This section turns to 8 iron-doped crystals, whose substitution energy, change in volume per atom and distance to the site's neighbours were computed with PET-OMat-S+D3(BJ) as implemented in UPET and are listed in the table that follows.

| crystal | crystal structure | defect | substitution energy (eV) | change in volume (%) | mean distance to neighbours (Å) |
|---|---|---|---|---|---|
| W3MoS8 | Pmm2 | Fe-doped, cell of 24 atoms | 2.286 | -1.491 | 2.320 |
| WMoSe2S2 | P3m1 | Fe-doped, cell of 24 atoms | 1.899 | -1.375 | 2.395 |
| WSeS | P-6m2 | Fe-doped, cell of 24 atoms | 2.357 | -1.285 | 2.331 |
| Ga3InTe4 | P3m1 | Fe-doped, cell of 32 atoms | 1.713 | -0.940 | 2.582 |
| Mn4Al11 | P-1 | Fe-doped, cell of 30 atoms | 0.650 | -0.434 | 2.647 |
| GaAs | zinc blende | Fe-doped, cell of 54 atoms | 1.607 | -0.403 | 2.382 |
| Ga8Se5S3 | P3m1 | Fe-doped, cell of 48 atoms | 1.823 | -0.357 | 2.405 |
| BP | wurtzite | Fe-doped, cell of 36 atoms | 2.372 | 1.806 | 2.100 |

The largest change in volume per atom in the table is found for Fe-doped BP, namely 1.806 %, and the smallest for Fe-doped W3MoS8, namely -1.491 %. The substitution energy offers little guidance as to the change in volume per atom here, since the two show no clear connection across the table.

Each defect is neutral, and its energy is calculated for atoms exchanged with the pure elements.